The table below lists the gap between filled and empty levels and outward shift of the neighbours of 9 point defects in crystals that contain oxygen, all calculated with PBEsol in VASP.

| crystal | crystal structure | defect | gap between filled and empty levels (eV) | mean outward shift of neighbours (Å) |
|---|---|---|---|---|
| ZnCdO2 | P3m1 | Cd-on-Zn antisite (site 2 of 3), cell of 36 atoms | 0.000 | 0.186 |
| MgZnAl4O8 | F-43m | Al vacancy, cell of 27 atoms | 0.000 | 0.193 |
| CaNi2O4 | I4_1/a | Ca vacancy, cell of 27 atoms | 0.000 | 0.261 |
| KNaTiO3 | C2/c | K vacancy, cell of 35 atoms | 0.000 | 0.136 |
| ZrO2 | P4_2/nmc | Zr vacancy, cell of 23 atoms | 0.162 | 0.059 |
| WO3 | P2_1/c | W vacancy (site 1 of 2), cell of 31 atoms | 0.451 | −0.348 |
| Mg4SiGeO8 | P3m1 | O vacancy (site 4 of 4), cell of 27 atoms | 2.793 | −0.261 |
| Al2O3 | R3m | O vacancy (site 1 of 3), cell of 34 atoms | 3.325 | −0.124 |
| ZrHfO4 | P-4m2 | Hf-on-Zr antisite, cell of 48 atoms | 4.250 | −0.016 |

In most cases, a crystal with a larger gap between filled and empty levels than another has a smaller outward shift of the neighbours. Not every pair follows this pattern. Although the Hf-on-Zr antisite in ZrHfO4 has a larger gap between filled and empty levels than the W vacancy in WO3, 4.250 eV versus 0.451 eV, its outward shift of the neighbours of −0.016 Å is larger than that of the W vacancy in WO3, which is −0.348 Å.